The table lists the electron affinity and minimum direct gap of 14 films with (110) faces. All values were calculated with HSE06@PBE in GPAW 26.7.0. The atomic positions and cell shapes had been optimised with PBEsol in advance.

```
crystal        crystal structure                     film  electron affinity (eV)  minimum direct gap (eV)
SnSe2(110)                 I-42d                    8.2 Å                   4.531                    2.014
MgO(110)               rock salt                    8.9 Å                   2.327                    3.670
CsI(110)               rock salt                   10.8 Å                   1.385                    4.468
BeTe(110)            zinc blende                   13.9 Å                   3.401                    2.817
BP(110)              zinc blende                    6.4 Å                   4.761                    2.410
ZnSe(110)            zinc blende                   10.0 Å                   3.531                    2.806
LiInSe2(110)               I-42d                    4.2 Å                   3.405                    3.294
YAl2N3(110)               Cmc2_1                   10.0 Å                   1.489                    3.074
BeSnP2(110)                I-42d                    3.8 Å                   4.152                    2.144
SrPbF4(110)                    –   8 Å, Pb at the surface                   1.494                    6.573
Cd3Te2Se(110)                  –  14 Å, Se at the surface                   4.057                    1.692
RbK2Cl3(110)              I4/mmm                   12.7 Å                   0.976                    6.178
SnC(110)             zinc blende          8.9 Å, H-capped                   2.436                    2.632
C(110)                   diamond         16.4 Å, H-capped                   0.830                    2.695
```

At 6.573 eV, the minimum direct gap of SrPbF4(110) is the largest in the set. At 1.692 eV, that of Cd3Te2Se(110) is the smallest. Where the electron affinity is larger, the minimum direct gap is usually smaller. One exception concerns MgO(110) and C(110). Of the two, MgO(110) has the larger electron affinity, at 2.327 eV compared with 0.830 eV. Its minimum direct gap of 3.670 eV is nevertheless larger than the 2.695 eV found for C(110). Another exception involves BP(110) and Cd3Te2Se(110). Here BP(110) has a larger electron affinity, 4.761 eV versus 4.057 eV. Its minimum direct gap of 2.410 eV is still larger than the 1.692 eV of Cd3Te2Se(110). A similar electron affinity does not imply a similar minimum direct gap. YAl2N3(110) and SrPbF4(110) have electron affinities of 1.489 eV and 1.494 eV but minimum direct gaps of 3.074 eV and 6.573 eV.